The table below lists the band gap and electron affinity of 15 films with (001) faces that contain oxygen, all calculated with PBE in VASP. Before these calculations, the crystal structures were relaxed with PBEsol.

```
crystal,crystal structure,film,band gap (eV),electron affinity (eV)
HfSO(001),P2_13,11.3 Å,2.1,2.92
LaNbO4(001),I4_1/a,11.5 Å,3.9,2.94
MgTi2O5(001),Cmcm,5.0 Å,2.8,3.18
Al2Ge2O7(001),C2/c,4.6 Å,3.3,3.29
SiO2(001),rutile,5.4 Å,4.3,3.60
SiGeN2O(001),P2_1,14.4 Å,2.8,3.69
HfTiO4(001),P2/c,7.6 Å,2.3,3.72
MgGeO3(001),C2/c,10.2 Å,2.5,3.82
Hf3V2O10(001),–,"8 Å, V at the surface",0.8,4.06
Bi2O3(001),Pccn,8.4 Å,1.8,4.59
TiO2(001),I4_1/amd,7.2 Å,1.6,4.64
SnSO(001),P2_13,8.6 Å,0.7,5.26
Ge3Sn3S4O8(001),–,"8 Å, S at the surface",0.5,5.70
Ge2SnO6(001),C2/c,10.6 Å,1.2,5.96
GeSnO4(001),–,"8 Å, O at the surface",1.0,6.25
```

The table spans electron affinity values from 2.92 eV for HfSO(001) up to 6.25 eV for GeSnO4(001). Crystals with a larger band gap tend to have a smaller electron affinity, though there are exceptions. Counterexample: SiO2(001), band gap 4.3 eV, electron affinity 3.60 eV, against HfSO(001), band gap 2.1 eV, electron affinity 2.92 eV. The band gap is larger for SiO2(001), the electron affinity larger. Another pair that does not follow the trend is TiO2(001) and Hf3V2O10(001). The larger band gap belongs to TiO2(001), 1.6 eV against 0.8 eV, but TiO2(001) has the larger electron affinity, 4.64 eV against 4.06 eV. Splitting the table, the 4 entries that contain tin come out at a mean electron affinity of 5.79 eV, compared with 3.68 eV for the remainder.